Crystals of space group Pnma that contain oxygen, with band gaps

This table holds calculated band gaps for 7 crystals of space group Pnma that contain oxygen. The method is LDA, and the program is GPAW. The column with the mean atomic mass needs no calculation. The formula fixes it.

| crystal | mean atomic mass (u) | band gap (eV) |
|---|---|---|
| HfO2 | 70.2 | 3.190 |
| YTiO3 | 37.0 | 0.000 |
| NaNbO3 | 32.8 | 2.175 |
| LaRhO3 | 58.0 | 0.569 |
| KNO3 | 20.2 | 2.777 |
| CaSnO3 | 41.4 | 2.690 |
| NiBiO3 | 63.1 | 0.000 |

Knowing the band gap of a crystal in this table tells us little about its mean atomic mass.